# Density of states near the Fermi level and work function of films that contain oxygen

All density of states near the Fermi level and work function values in the following table come from PBE calculations in GPAW 26.7.0. The table covers 11 films that contain oxygen. For the structures themselves I relied on a prior relaxation with PBEsol.

\begin{tabular}{lrrrr}
\hline
crystal & crystal structure & film & DOS within 0.2 eV of the Fermi level (states/eV per atom) & work function (eV) \\
\hline
Ta2S2O3(010) & – & 13 Å, S at the surface & 0.276 & 4.26 \\
HfWO4(100) & Pmmm & 7.6 Å & 0.286 & 3.58 \\
IrMoO5(110) & Amm2 & 6.8 Å & 0.338 & 6.38 \\
Ta2Se2O3(010) & – & 13 Å, Se at the surface & 0.381 & 4.22 \\
CuSnO2(100) & I4mm & 7.7 Å & 0.482 & 4.76 \\
TiIrO4(100) & Cmmm & 6.4 Å & 0.508 & 5.63 \\
CuO(101) & P4\_2/mmc & 7.6 Å & 0.678 & 4.94 \\
IrO2(100) & rutile & 9.0 Å & 0.707 & 6.33 \\
V2CO(11-20) & R-3m & 4.4 Å & 0.846 & 3.97 \\
Ti2O(11-20) & CdI2 type & 7.4 Å & 0.873 & 3.15 \\
AuO2(001) & I4\_1/amd & 7.1 Å & 1.134 & 5.69 \\
\hline
\end{tabular}

No crystal in the table has a density of states near the Fermi level above that of AuO2(001) (1.134 states/eV per atom) or below that of Ta2S2O3(010) (0.276 states/eV per atom). I find no clear connection between work function and density of states near the Fermi level among these crystals. IrMoO5(110) and IrO2(100) have nearly the same work function (6.38 eV and 6.33 eV) but clearly different densities of states near the Fermi level (0.338 states/eV per atom and 0.707 states/eV per atom).